### Table of bulk modulus, volume per atom and shear modulus for crystals that contain phosphorus

Calculated with LDA in GPAW 26.7.0, the bulk modulus, volume per atom and shear modulus of 11 crystals that contain phosphorus are set out below. The mean atomic mass requires no calculation, being determined by the formula.

| crystal | structure | mean atomic mass (u) | bulk modulus (GPa) | volume per atom (Å³) | shear modulus (GPa) |
|---|---|---|---|---|---|
| TaNbP2 | Imm2 | 84 | 220 | 15.2 | 122.2 |
| Nb2AsP | Imm2 | 73 | 199 | 16.0 | 112.0 |
| AlB3P4 | P-43m | 23 | 142 | 13.4 | 105.3 |
| GaBP2 | P3m1 | 36 | 117 | 15.5 | 81.1 |
| Y4PS3 | Pm-3m | 60 | 108 | 20.2 | 62.2 |
| AlGa2BP4 | P-42m | 38 | 106 | 17.6 | 62.8 |
| LaSc3P4 | Pm-3m | 50 | 94 | 20.0 | 58.1 |
| Al3AsP2 | Imm2 | 36 | 85 | 20.8 | 45.2 |
| Al2AsP | Pmn2_1 | 40 | 83 | 21.2 | 44.2 |
| AlIn2As2P | Cm | 73 | 70 | 24.6 | 34.5 |
| KSnP | P6_3mc | 63 | 35 | 27.5 | 22.1 |

On the whole, a higher shear modulus goes with a higher bulk modulus. AlGa2BP4 is an exception: its shear modulus is higher than that of Y4PS3 (62.8 GPa against 62.2 GPa), yet its bulk modulus is lower (106 GPa against 108 GPa). The values of shear modulus span the interval between KSnP, with 22.1 GPa, and TaNbP2, with 122.2 GPa.